### Table of density, volume per atom and minimum optical phonon frequency for crystals that contain tin

Here we list 9 crystals that contain tin together with their density, volume per atom and minimum optical phonon frequency. The values are results of PBEsol calculations that we run in GPAW.

| crystal | structure | density (g/cm³) | volume per atom (Å³) | min. optical phonon at Γ (cm⁻¹) |
|---|---|---|---|---|
| SiSn3O8 | R-3 | 7.033 | 10.08 | 89.0 |
| Sr2TiSnO6 | I4/m | 5.817 | 12.50 | -31.3 |
| SiSnC2 | P6_3mc | 5.439 | 13.04 | 81.2 |
| Cr3Sn | Pm-3n | 8.605 | 13.25 | 96.0 |
| LiAlPtSn | F-43m | 8.990 | 16.06 | 118.1 |
| SnO2 | P3_121 | 5.062 | 16.48 | 96.5 |
| Rb2SnF6 | Fm-3m | 4.009 | 18.58 | -30.3 |
| ZnSnSeS | R3m | 4.547 | 26.95 | 31.5 |
| KSn2AsBr2 | P-6m2 | 4.722 | 29.96 | 48.2 |

The table places LiAlPtSn at one end of the density range, with 8.990 g/cm³, and Rb2SnF6 at the other, with 4.009 g/cm³. In most cases, a higher density goes together with a smaller volume per atom. Compare LiAlPtSn with Sr2TiSnO6: LiAlPtSn has the higher density, 8.990 g/cm³ against 5.817 g/cm³, while its volume per atom of 16.06 Å³ is larger than the 12.50 Å³ of Sr2TiSnO6. With a mean atomic mass of 86.93 u against 43.78 u, LiAlPtSn packs more mass into each atom's volume than Sr2TiSnO6 does. That is why it is denser even with the larger volume per atom.

Imaginary phonon frequencies appear as negative values below. A structure with such a value is not stable in the form we computed. These results say nothing about whether every crystal here can actually be made. Some exist only on paper.